For 8 films with (110) faces, we calculated the electron affinity and minimum direct gap with AM05, using SIESTA 5.4.2, and gathered the results in the table. For the geometry, an earlier relaxation with PBE was used.

```
crystal       crystal structure             film  electron affinity (eV)  minimum direct gap (eV)
SiO2(110)                   I-4           12.5 Å                   4.251                     3.91
MgO(110)            zinc blende            6.5 Å                   2.359                     3.15
ZnSe(110)           zinc blende            8.1 Å                   3.720                     2.10
GeSn(110)           zinc blende  4.4 Å, H-capped                   3.249                     1.82
GaAgSe2(110)              I-42d            6.4 Å                   4.096                     1.63
InCuSe2(110)              I-42d            4.2 Å                   3.853                     1.36
Ge(110)                 diamond  8.1 Å, H-capped                   3.379                     1.17
GePb(110)           zinc blende            4.6 Å                   3.819                     0.95
```

Of all the crystals here, SiO2(110) has the largest electron affinity (4.251 eV) and MgO(110) the smallest (2.359 eV). In this table, minimum direct gap and electron affinity show no clear connection.